Below are the maximum gap near the Fermi level and defect formation energy for 9 point defects in crystals that contain zirconium, calculated with PBE as implemented in VASP.

```
crystal,crystal structure,defect,max. gap near the Fermi level (eV),defect formation energy (eV)
ZrSi2Ge2SnN8,Pm,"Si-on-Ge antisite (site 2 of 2), cell of 28 atoms",1.870,-2.2
ZrO2,Pbcn,"O vacancy, cell of 23 atoms",2.746,1.4
Zr2Co2SbP,R3m,"Co vacancy (next to 1 P, 3 Sb and 4 Zr), cell of 23 atoms",0.813,1.5
ZrHfO4,P2_1,"O interstitial, cell of 25 atoms",3.517,1.6
Zr2SiGeO8,Cmm2,"O vacancy (site 2 of 4), cell of 23 atoms",1.807,3.5
ZrHfGe2O8,I-4,"O vacancy (site 1 of 2), cell of 23 atoms",2.586,3.8
Zr2HfTiO8,Pm,"O vacancy (site 5 of 8), cell of 23 atoms",1.906,4.6
ZrTi2Pb3O9,Cmm2,"O vacancy (next to 1 Ti), cell of 29 atoms",1.342,5.1
BaZrO3,I4/mcm,"O vacancy (site 1 of 2), cell of 29 atoms",2.235,6.4
```

Of all the entries, the O interstitial in ZrHfO4 shows the largest maximum gap near the Fermi level (3.517 eV) and the Co vacancy in Zr2Co2SbP the smallest (0.813 eV). Comparing the defect formation energy with the maximum gap near the Fermi level row by row, no consistent pattern shows up. For the 3 crystals that contain hafnium, the mean maximum gap near the Fermi level is 2.670 eV. The rest of the table averages 1.802 eV.